The distance to the site's neighbours and change in volume per atom of 8 point defects in crystals that contain arsenic were computed with LDA. VASP 6.6.1 was used for all runs, and the table shows the results.

| crystal | crystal structure | defect | mean distance to neighbours (Å) | change in volume (%) |
|---|---|---|---|---|
| AlBAs2 | R3m | C-doped, cell of 28 atoms | 1.570 | -5.0 |
| In2AsP | P-4m2 | 12.5% Pb | 2.695 | 3.0 |
| Al2Ga2AsN3 | Cm | 12.5% Pb | 2.349 | 2.6 |
| ScAl2InAs4 | P3m1 | 25% Hg | 2.594 | 2.0 |
| Ga6As5P | P3m1 | Be-doped, cell of 36 atoms | 2.225 | -1.7 |
| Ga4AsP3 | P-4m2 | Al-doped, cell of 32 atoms | 2.383 | 0.2 |
| B3SbAs2 | P3m1 | Te-doped, cell of 24 atoms | 2.249 | 2.3 |
| In5AsP4 | R3m | 20% Pb | 2.688 | 4.8 |

Crystals with a larger change in volume per atom mostly have a larger distance to the site's neighbours as well. An exception to the trend: Al2Ga2AsN3 with 12.5% Pb has a larger change in volume per atom than ScAl2InAs4 with 25% Hg (2.6 % against 2.0 %), but a smaller distance to the site's neighbours (2.349 Å against 2.594 Å).

Likewise, Te-doped B3SbAs2 and Al-doped Ga4AsP3 run against the tendency. For Te-doped B3SbAs2, the change in volume per atom is 2.3 % and the distance to the site's neighbours is 2.249 Å. For Al-doped Ga4AsP3, the values are 0.2 % and 2.383 Å. So Te-doped B3SbAs2 has the larger change in volume per atom but the smaller distance to the site's neighbours. The 3 crystals that contain indium have a mean distance to the site's neighbours of 2.659 Å. The others have a mean of 2.155 Å. The largest distance to the site's neighbours belongs to In2AsP with 12.5% Pb, at 2.695 Å. The smallest belongs to C-doped AlBAs2, at 1.570 Å.